Bulk modulus, Debye temperature and minimum direct gap for a set of crystals of space group P2_1/c

We calculated bulk modulus, Debye temperature and minimum direct gap for 6 crystals of space group P2_1/c with PBEsol. Quantum ESPRESSO was used for all runs. The results are listed below.

| crystal | bulk modulus (GPa) | elastic Debye temperature (K) | minimum direct gap (eV) |
|---|---|---|---|
| CdP4 | 65 | 336 | 0.4 |
| NbAlO4 | 253 | 654 | 2.2 |
| RuP4 | 165 | 624 | 0.8 |
| HfSe2 | 58 | 242 | 0.8 |
| OsP4 | 181 | 548 | 0.9 |
| ZrO2 | 182 | 577 | 3.7 |

For ZrO2 the minimum direct gap is 3.7 eV, the largest value here. For CdP4 it is 0.4 eV, the smallest value. Crystals with a higher bulk modulus mostly have a larger minimum direct gap as well. Compare CdP4 with HfSe2. The bulk modulus is 65 GPa for CdP4 and 58 GPa for HfSe2. The minimum direct gap is 0.4 eV for CdP4 and 0.8 eV for HfSe2, so CdP4 has the smaller minimum direct gap despite its higher bulk modulus. OsP4 and ZrO2 are close in bulk modulus (181 GPa, 182 GPa) but not in minimum direct gap (0.9 eV, 3.7 eV). Splitting the table, the 3 crystals that contain phosphorus average 0.7 eV in minimum direct gap. The others average 2.2 eV.